The table below lists the heat capacity at 300 K, Grüneisen parameter, entropy at 298 K and volume per atom of 8 crystals of space group Im-3m that contain osmium, all calculated with PBEsol in VASP.

\begin{tabular}{lrrrr}
\hline
crystal & isobaric heat capacity at 300 K (J/(K·mol of atoms)) & Grüneisen parameter at 300 K & entropy at 298 K (J/(K·mol of atoms)) & volume per atom (Å³) \\
\hline
Al4Co3Os & 22.19 & 1.7 & 23 & 11.9 \\
Al4CoOs3 & 22.85 & 1.9 & 27 & 13.0 \\
Al4Ru3Os & 22.95 & 1.9 & 26 & 13.3 \\
Al4NiOs3 & 22.91 & 1.9 & 27 & 13.1 \\
Al4Ni3Os & 22.82 & 1.9 & 26 & 12.3 \\
Al4RuOs3 & 22.93 & 1.9 & 27 & 13.4 \\
Ru3OsSi4 & 22.41 & 2.2 & 24 & 12.4 \\
RuOs3Si4 & 22.50 & 2.3 & 25 & 12.6 \\
\hline
\end{tabular}

The largest volume per atom in the table belongs to Al4RuOs3 (13.4 Å³). The smallest volume per atom belongs to Al4Co3Os (11.9 Å³). A higher heat capacity at 300 K mostly comes with a larger volume per atom in this table, though not in every case. Exceptions exist. Take Al4Ru3Os: its heat capacity at 300 K, 22.95 J/(K·mol of atoms), is higher than that of Al4RuOs3, 22.93 J/(K·mol of atoms). Yet its volume per atom, 13.3 Å³, is smaller than that of Al4RuOs3, 13.4 Å³.